Computed Fermi velocity, elastic constant C11 and elastic constant C12 for crystals of the CsCl type

For 11 crystals of the CsCl type, the Fermi velocity, elastic constant C11 and elastic constant C12 were calculated with r2SCAN in GPAW 26.7.0. The results are given in the following table.

| crystal | mean Fermi velocity (×10⁵ m/s) | C11 (GPa) | C12 (GPa) |
|---|---|---|---|
| LaMg | 3.52 | 45.2 | 29.05 |
| YIn | 4.78 | 71.0 | 57.16 |
| ZnRh | 5.88 | 252.0 | 155.12 |
| BaHg | 6.61 | 42.8 | 18.40 |
| CdPd | 8.39 | 123.0 | 128.80 |
| NaCd | 10.31 | 18.8 | 21.06 |
| NaHg | 10.80 | 23.1 | 21.09 |
| LiZn | 11.21 | 41.5 | 37.09 |
| LiAu | 11.83 | 59.7 | 60.58 |
| GaAg | 12.14 | 68.0 | 81.80 |
| ZnIn | 16.53 | 44.7 | 56.03 |

A tendency is apparent: where the elastic constant C12 is higher, the elastic constant C11 is usually higher as well. The tendency is not followed by NaHg and BaHg. Here NaHg has the higher elastic constant C12, 21.09 GPa compared with 18.40 GPa, while its elastic constant C11 of 23.1 GPa is lower than the value of 42.8 GPa for BaHg. At 155.12 GPa, the elastic constant C12 of ZnRh is the highest in this set. That of BaHg, at 18.40 GPa, is the lowest.